Computed elastic constant C12, density and elastic constant C13 of crystals that contain germanium

The data cover 7 crystals that contain germanium. Their elastic constant C12, density and elastic constant C13 were computed in VASP at the PBE+D3(BJ) level.

| crystal | C12 (GPa) | density (g/cm³) | C13 (GPa) |
|---|---|---|---|
| GeSnSe3S (P3m1) | 34.9 | 5.497 | 17.2 |
| GeSnSe2S2 (P3m1) | 38.2 | 5.113 | 17.7 |
| GeSeS (P-3m1) | 49.4 | 4.886 | 15.2 |
| ZrGeTe (P4/nmm) | 68.6 | 7.640 | 70.7 |
| CoAg2GeO4 (P-3m1) | 75.0 | 6.648 | 28.9 |
| ZnGeN2 (R3m) | 114.3 | 5.896 | 78.3 |
| GeO2 (P4_2/mnm) | 163.7 | 6.042 | 155.8 |

- As a rule, a higher elastic constant C13 comes with a higher density. The trend is clear but not strict.
- ZnGeN2 and CoAg2GeO4 form an exception. The elastic constant C13 of ZnGeN2 is 78.3 GPa, against 28.9 GPa for CoAg2GeO4. The density of ZnGeN2 is 5.896 g/cm³, which is lower than the 6.648 g/cm³ of CoAg2GeO4.
- For the 3 crystals that contain sulfur, the density averages 5.165 g/cm³. For all others it averages 6.556 g/cm³.